Results table: mean nearest-neighbour distance and formation energy of crystals that contain titanium

Calculated with r2SCAN in VASP, the mean nearest-neighbour distance and formation energy of 12 crystals that contain titanium are collected in the table below.

```
crystal        structure  mean nearest-neighbour distance (Å)  formation energy (eV/atom)
BaSrZrTiO6          P4mm                                2.157                     −3.5315
SrCaZrTiO6         F-43m                                2.135                     −3.4895
SrZrTiPbO6          Pmm2                                2.065                     −3.1020
TiNb2WO8              Pm                                1.979                     −2.7235
Hf5TiSi4            P4/m                                2.596                     −0.8366
Ti3Si2            P4/mbm                                2.501                     −0.8027
TiAl2Ru3          P4/mmm                                2.604                     −0.7958
Ti2TaPd3SiGe2         Pm                                2.517                     −0.6567
Ti2CoPtSi4            Pm                                2.418                     −0.4780
TiSb           rock salt                                2.795                     −0.3840
Ti2W3               Fmmm                                2.732                     −0.0067
Ti3Cu7Mo3            R3m                                2.509                      0.0673
```

Of all entries, Ti3Cu7Mo3 has the highest formation energy at 0.0673 eV/atom, while BaSrZrTiO6 has the lowest at −3.5315 eV/atom. Where formation energy is higher, mean nearest-neighbour distance is usually larger too. Against the tendency, Ti2CoPtSi4 shows a higher formation energy than Hf5TiSi4 (−0.4780 eV/atom vs. −0.8366 eV/atom), while its mean nearest-neighbour distance is smaller (2.418 Å vs. 2.596 Å).